I ran WC calculations in Quantum ESPRESSO for 11 crystals that contain gallium, and the table gives their formation energy, mean nearest-neighbour distance and density. The mean atomic mass column is derived from the formulas, not from the calculations.

```
crystal              mean atomic mass (u)  formation energy (eV/atom)  mean nearest-neighbour distance (Å)  density (g/cm³)
Ga2MoO6 (P4_2/mnm)                     37                       -1.87                               1.9247             5.88
GaAlP2 (P3m1)                          40                       -0.49                               2.3648             3.22
GaN (rock salt)                        42                       -0.14                               2.1157             7.34
GaP (rock salt)                        50                       -0.06                               2.5496             5.04
Ga3InP4 (P-43m)                        56                       -0.33                               2.3931             4.33
AlGa2InAs2N2 (P3m1)                    57                       -0.04                               2.1526             5.40
AlGa2SbAs2 (P3m1)                      73                       -0.23                               2.4861             4.88
Ga3InAs4 (P-43m)                       78                       -0.28                               2.4822             5.40
KGaIn2 (F-43m)                         85                        0.02                               3.2132             5.50
Ga2InSbAs2 (P3m1)                      88                       -0.14                               2.5427             5.49
GaIn2 (fluorite)                      100                        0.05                               2.9046             6.59
```

The formation energy is highest for GaIn2 (0.05 eV/atom) and lowest for Ga2MoO6 (-1.87 eV/atom). The formation energy and the mean atomic mass tend to move together in this set: crystals with a higher formation energy usually have a higher mean atomic mass. An exception to this is GaP. Its formation energy (-0.06 eV/atom) is higher than that of Ga3InAs4 (-0.28 eV/atom), yet its mean atomic mass (50 u) is lower than the 78 u of Ga3InAs4.